For 12 crystals of space group P3m1 I computed Debye temperature, Poisson's ratio and volume per atom at the PET-OMat-S level in UPET. The table gives the values.

| crystal | elastic Debye temperature (K) | Poisson's ratio | volume per atom (Å³) |
|---|---|---|---|
| FeCo3Ni2 | 455.6 | 0.2597 | 10.9 |
| Nb2Cr2SiC3 | 611.0 | 0.2742 | 11.3 |
| VMoC | 574.3 | 0.2884 | 11.8 |
| Zn5HgS6 | 306.8 | 0.2960 | 21.2 |
| Mg2Zn4Te3S3 | 244.4 | 0.3197 | 25.9 |
| BeCd2SeS2 | 257.9 | 0.3294 | 23.2 |
| Hg4Se3S | 151.9 | 0.3450 | 29.9 |
| Mg5HgS6 | 287.7 | 0.3466 | 23.7 |
| NiAuPd2 | 245.8 | 0.3793 | 15.0 |
| La2MgAu2Sn | 147.9 | 0.3808 | 26.8 |
| NiCu3Pt | 219.6 | 0.4111 | 13.7 |
| InAgAu4Sn6 | 119.8 | 0.4167 | 24.8 |

As a rule, the Poisson's ratio is lower where the Debye temperature is higher, though not in every case. This does not hold for Mg5HgS6 and Mg2Zn4Te3S3. Although Mg5HgS6 has the higher Debye temperature (287.7 K against 244.4 K), its Poisson's ratio of 0.3466 is higher than that of Mg2Zn4Te3S3, 0.3197. Of all the crystals, Nb2Cr2SiC3 has the highest Debye temperature, at 611.0 K, and InAgAu4Sn6 has the lowest, at 119.8 K.

The results do not establish that all of these crystals can be made. Some of them are only known on paper.